**Calculated effective electron mass and band gap for crystals of space group R-3m**

This memo covers 8 crystals of space group R-3m. For each one the table gives effective electron mass and band gap, as calculated with r2SCAN in VASP. All structures used here come from an earlier relaxation with PBE.

| crystal | electron mass (mₑ) | band gap (eV) |
|---|---|---|
| Zr3Hf2O10 | 1.139 | 3.88 |
| BaSr2P2O8 | 0.431 | 6.06 |
| Sr2SO | 0.468 | 2.87 |
| NaLiAs2F12 | 1.074 | 5.65 |
| CsNaF2 | 0.448 | 6.24 |
| Sr2SeO | 0.462 | 2.41 |
| Sr2TeO | 0.436 | 1.44 |
| Li4AgF5 | 1.708 | 2.63 |

Knowing the band gap of a crystal here tells you little about its effective electron mass. In Sr2SO 0.468 mₑ, Sr2SeO 0.462 mₑ, Sr2TeO 0.436 mₑ, where only one element changes down a group, the effective electron mass decreases step by step. If we split the table, the 4 crystals that contain strontium come to 0.449 mₑ on average for effective electron mass, and the remaining ones to 1.092 mₑ.